# Computed work function and density of states near the Fermi level for a set of films with (11-20) faces

A table of 17 films with (11-20) faces is given below, with the work function and density of states near the Fermi level of each. These quantities were computed with LDA, and Quantum ESPRESSO was used for the calculations. The structures were not relaxed in these calculations. They had already been relaxed with PBEsol.

```
crystal	crystal structure	film	work function (eV)	DOS within 0.2 eV of the Fermi level (states/eV per atom)
AuPd(11-20)	–	8 Å, Au at the surface	5.498	0.9
Ni2AsP(11-20)	P-6m2	7.0 Å	5.233	0.4
IrRu(11-20)	WC type	8.1 Å	5.110	1.5
AlB2(11-20)	P6/mmm	6.0 Å	5.047	0.2
Ta7Ge2C5(11-20)	–	11 Å, Ge at the surface	5.002	0.8
ZnAu2Pd3(11-20)	–	8 Å, Zn at the surface	4.974	0.6
PdTe(11-20)	–	10 Å, Pd at the surface	4.914	0.6
NiTe2(11-20)	CdI2 type	9.6 Å	4.913	0.6
Si3C(11-20)	P3m1	11.8 Å	4.763	0.2
Li5Cd2Pd7(11-20)	–	10 Å, Cd at the surface	4.601	0.4
AlCo(11-20)	R-3m	9.4 Å	4.403	1.1
TaC(11-20)	–	11 Å, C at the surface	4.353	0.6
NbVN2(11-20)	P-6m2	8.6 Å	4.248	0.6
ZrMoN2(11-20)	P-6m2	8.8 Å	4.061	0.5
ScB2(11-20)	P6/mmm	10.9 Å	3.938	0.4
LaAl2Ge2(11-20)	P-3m1	6.4 Å	3.860	0.3
NbVC(11-20)	P3m1	7.5 Å	3.752	0.8
```

The density of states near the Fermi level does not follow the work function in any clear way for the crystals listed here. The table can be split into the 4 crystals that contain palladium and the rest. The mean work function is 4.997 eV for the first group and 4.514 eV for the second. AlB2(11-20) and Ta7Ge2C5(11-20) have nearly the same work function, 5.047 eV and 5.002 eV, but clearly different values of density of states near the Fermi level: 0.2 states/eV per atom for AlB2(11-20) and 0.8 states/eV per atom for Ta7Ge2C5(11-20).